# Calculated distance to the site's neighbours, density of states near the Fermi level and change in volume per atom of point defects in crystals that contain platinum

The distance to the site's neighbours, density of states near the Fermi level and change in volume per atom in this table rest on calculations with PBEsol in VASP and cover 11 point defects in crystals that contain platinum.

| crystal | crystal structure | defect | mean distance to neighbours (Å) | DOS within 0.4 eV of the Fermi level (states/eV per atom) | change in volume (%) |
|---|---|---|---|---|---|
| La2AuPt | Amm2 | 8.33% Sr | 3.19 | 0.8 | 0.495 |
| BaPtP | P2_13 | 25% Te | 2.68 | 0.4 | 6.924 |
| PtTeSe | Cm | Bi-doped, cell of 27 atoms | 2.75 | 0.4 | 1.044 |
| CoPt | P4/mmm | 12.5% Ir | 2.62 | 1.3 | -0.362 |
| Ti3PtSi4 | Pm | 12.5% Al | 2.66 | 0.6 | 1.080 |
| MnFePt6 | P4/mmm | 16.7% Ag | 2.77 | 0.8 | 1.584 |
| PdPtGe | Pm | 11.1% Zn | 2.77 | 0.2 | 0.073 |
| Pt2SiGe | Pm | 12.5% Al | 2.67 | 0.3 | 0.117 |
| Pt7Sb | Fm-3m | 25% In | 2.80 | 1.0 | -0.293 |
| PtSi | Pnma | 25% Pd, −2% biaxial strain in the (001) plane | 2.64 | 0.3 | -0.054 |
| MnFe2Ni6Pt3 | Pmm2 | 16.7% Li | 2.59 | 0.8 | 0.367 |

Of all entries, La2AuPt with 8.33% Sr has the largest distance to the site's neighbours (3.19 Å) and MnFe2Ni6Pt3 with 16.7% Li the smallest distance to the site's neighbours (2.59 Å). No clear pattern connects the changes in volume per atom in this table with the distances to the site's neighbours.